## Table of minimum direct gap, volume per atom and density for crystals that contain magnesium

The table below gives calculated minimum direct gap, volume per atom and density for 17 crystals that contain magnesium, obtained with PBE+D4 as implemented in VASP.

| crystal | structure | minimum direct gap (eV) | volume per atom (Å³) | density (g/cm³) |
|---|---|---|---|---|
| Mg3ZnO4 | Pm-3m | 3.4 | 9.54 | 4.40 |
| MgCdS2 | P3m1 | 2.0 | 23.73 | 3.51 |
| MgCl2 | CdI2 type | 5.6 | 22.35 | 2.36 |
| Li2MgO2 | P-3m1 | 5.0 | 8.55 | 2.73 |
| MgI2 | R-3m | 3.7 | 33.77 | 4.56 |
| Mg3ZnO4 | R-3m | 3.3 | 9.53 | 4.41 |
| Mg3ZnO4 | P4/mmm | 3.5 | 9.54 | 4.40 |
| MgBr2 | CdI2 type | 4.4 | 26.67 | 3.82 |
| MgO | rock salt | 4.7 | 9.38 | 3.57 |
| MgH2 | rutile | 4.6 | 9.90 | 1.47 |
| MgI2 | CdI2 type | 3.7 | 33.67 | 4.57 |
| MgTe | NiAs type | 2.0 | 25.57 | 4.93 |
| MgAlInO4 | R3m | 2.8 | 11.28 | 4.84 |
| MgCdS2 | R3m | 2.0 | 23.70 | 3.52 |
| MgH2O2 | P-3m1 | 4.4 | 8.00 | 2.42 |
| Mg2BrCl3 | P3m1 | 4.6 | 23.45 | 2.77 |
| MgHgS2 | P3m1 | 0.8 | 24.12 | 4.97 |

In most cases, the entries with a larger minimum direct gap are those with a lower density. MgI2 (R-3m) and MgCdS2 (P3m1) go against this tendency. The minimum direct gap of MgI2 (R-3m) is larger (3.7 eV compared with 2.0 eV), but its density, at 4.56 g/cm³, is higher than the 3.51 g/cm³ of MgCdS2 (P3m1). MgI2 (CdI2 type) is a further exception: its minimum direct gap of 3.7 eV is larger than the 2.0 eV of MgCdS2 (R3m), yet its density of 4.57 g/cm³ is higher than that of MgCdS2 (R3m) (3.52 g/cm³). The entries MgCl2 5.6 eV, MgBr2 4.4 eV, MgI2 (CdI2 type) 3.7 eV differ in a single element, taken from successive rows of one group. Going down the group, the minimum direct gap decreases each time. Taking only the 3 crystals that contain sulfur, the mean minimum direct gap comes to 1.6 eV. The other crystals give a mean of 4.0 eV. At 5.6 eV, the minimum direct gap of MgCl2 is the largest in the table, whereas that of MgHgS2, at 0.8 eV, is the smallest.